### Calculated band gap, mean nearest-neighbour distance and effective hole mass for crystals of three elements

Below you'll find 11 crystals of three elements with their band gap, mean nearest-neighbour distance and effective hole mass. These are calculated values. The method was r2SCAN, run in VASP.

```
crystal       structure  band gap (eV)  mean nearest-neighbour distance (Å)  hole mass (mₑ)
In4As3P           P-43m          0.305                                 2.60           0.059
Ga4InAs5          I-4m2          0.622                                 2.48           0.096
Cd3Te2Se           P3m1          0.714                                 2.75           0.261
AlAgTe2           P-4m2          1.056                                 2.68           0.290
LiPSe2               Cc          1.124                                 2.38           0.607
TaIrGe     half-Heusler          1.186                                 2.59           0.641
Zr7As4O8            P-1          0.486                                 2.21           0.755
Si2PN3             P2_1          2.365                                 1.65           0.789
Ca2ZnO3           P-6m2          1.902                                 2.21           1.931
Ta4Ag2O11          R-3c          2.819                                 2.05           2.066
HfTiO4             C2/m          3.664                                 1.90           3.335
```

HfTiO4 has the largest band gap in the table, at 3.664 eV. In4As3P has the smallest, at 0.305 eV. Crystals with a larger band gap mostly have a larger effective hole mass as well. It is a tendency, not a strict rule.

Against this, AlAgTe2 has a larger band gap than Zr7As4O8 (1.056 eV against 0.486 eV). Its effective hole mass, 0.290 mₑ, is smaller than that of Zr7As4O8, 0.755 mₑ. The 3 crystals that contain arsenic have a mean band gap of 0.471 eV. The others average 1.854 eV.